# Data brief on crystals that contain nickel: minimum direct gaps

I ran G0W0@PBEsol calculations in VASP 6.6.1 on 7 crystals that contain nickel, and the table below collects their minimum direct gaps. Before these calculations, all structures were relaxed with PBEsol. The mean atomic mass needs no calculation. It is fixed by the formula.

| crystal | mean atomic mass (u) | minimum direct gap (eV) |
|---|---|---|
| HfNiGe (half-Heusler) | 103.3 | 1.896 |
| TiNiGe (half-Heusler) | 59.7 | 2.004 |
| YNiBi (half-Heusler) | 118.9 | 1.080 |
| ScNiBi (half-Heusler) | 104.2 | 1.084 |
| TiNiSn (half-Heusler) | 75.1 | 1.645 |
| CsKNiF6 (F-43m) | 38.3 | 5.312 |
| HfNiSi (half-Heusler) | 88.4 | 1.803 |

I see a tendency for a larger minimum direct gap to go with a lower mean atomic mass. It is not without exceptions. I note an exception in HfNiGe and TiNiSn. The minimum direct gap is 1.896 eV for HfNiGe and 1.645 eV for TiNiSn, and the mean atomic mass is 103.3 u and 75.1 u, so the mean atomic mass of HfNiGe is higher. The minimum direct gap is largest for CsKNiF6 and smallest for YNiBi, at 5.312 eV and 1.080 eV respectively.